**Mean nearest-neighbour distance and elastic constant C44 of crystals of space group R-3m**

The mean nearest-neighbour distance and elastic constant C44 shown here for 11 crystals of space group R-3m are calculated values. MACE 0.3.16 was used, with MACE-MPA-0 as the method.

```
crystal     mean nearest-neighbour distance (Å)  C44 (GPa)
Lu4MgZnPd2                                 2.99         24
Ti4FeCuIr2                                 2.63         45
MgPb6Se7                                   3.04         32
CaPbSe2                                    3.03         34
HgSnSe2                                    2.96          1
AgSnBi                                     2.89         17
Fe3Mo3Sn2                                  2.62         27
K4TeSe                                     3.39          8
Hf3Si3N8                                   1.90        127
ZrHf2Nb2N5                                 2.24        156
Sc2AsO                                     2.45         63
```

Of all crystals in the table, HgSnSe2 has the lowest elastic constant C44 (1 GPa) and ZrHf2Nb2N5 the highest (156 GPa). Mean nearest-neighbour distance and elastic constant C44 tend to run in opposite directions: where the mean nearest-neighbour distance is larger, the elastic constant C44 is mostly lower. An exception is found for MgPb6Se7 and HgSnSe2: the mean nearest-neighbour distance of MgPb6Se7 is larger (3.04 Å against 2.96 Å), yet its elastic constant C44 is higher (32 GPa against 1 GPa). A mean elastic constant C44 of 19 GPa is found for the 4 crystals that contain selenium, compared with 66 GPa for the rest. Calculations of this kind do not show whether all of these crystals can be made. Some of them exist only on paper.